Mean nearest-neighbour distance, density, minimum optical phonon frequency and band gap of crystals of space group P-43m

Listed here are 10 crystals of space group P-43m with their mean nearest-neighbour distance, density, minimum optical phonon frequency and band gap. The values come from calculations with PBE, run in SIESTA.

```
crystal,mean nearest-neighbour distance (Å),density (g/cm³),min. optical phonon at Γ (cm⁻¹),band gap (eV)
GaIn3N4,2.08,6.412,109.44,0.0
Sn7C,2.55,5.575,40.38,0.0
Y3GaN4,2.15,4.862,145.15,0.4
GaAl3N4,1.92,3.904,241.58,3.4
Sc3GaN4,2.06,3.859,200.94,1.9
Al4As3P,2.44,3.272,100.90,1.4
Mg3Sb2P4,2.67,3.063,86.44,0.0
Al4SbP3,2.45,2.874,101.46,0.6
Si7Ge,2.39,2.640,118.32,0.4
Al4AsP3,2.41,2.635,119.67,1.3
```

Of the crystals listed, GaAl3N4 has the highest minimum optical phonon frequency, 241.58 cm⁻¹, and Sn7C the lowest, 40.38 cm⁻¹. A larger mean nearest-neighbour distance goes, on the whole, with a lower minimum optical phonon frequency.

Compared with GaIn3N4, Al4AsP3 has a larger mean nearest-neighbour distance, 2.41 Å against 2.08 Å. Even so, its minimum optical phonon frequency of 119.67 cm⁻¹ is higher than that of GaIn3N4, 109.44 cm⁻¹. Among the 4 crystals that contain gallium, the minimum optical phonon frequency averages 174.28 cm⁻¹. The remaining crystals average 94.53 cm⁻¹.